Calculated band gaps of crystals of space group Pc that contain phosphorus

We calculate the band gaps of 6 crystals of space group Pc that contain phosphorus with PBEsol, using Quantum ESPRESSO 7.5, and collect the results in the table below. The calculations do not produce the mean atomic mass, which follows from the chemical formula.

```
crystal   band gap (eV)  mean atomic mass (u)
Nb2AsP              0.0                  72.9
Ta2AsP              0.0                 116.9
In4As3P             0.0                  89.4
Ga4As3P             0.7                  66.8
Al4As3P             1.3                  45.5
Nb2AsPO8            2.3                  35.0
```

In most cases, the crystal with the larger band gap has the lower mean atomic mass. Moving one element down its group gives the series Al4As3P 1.3 eV, Ga4As3P 0.7 eV, In4As3P 0.0 eV, and the band gap drops at each step.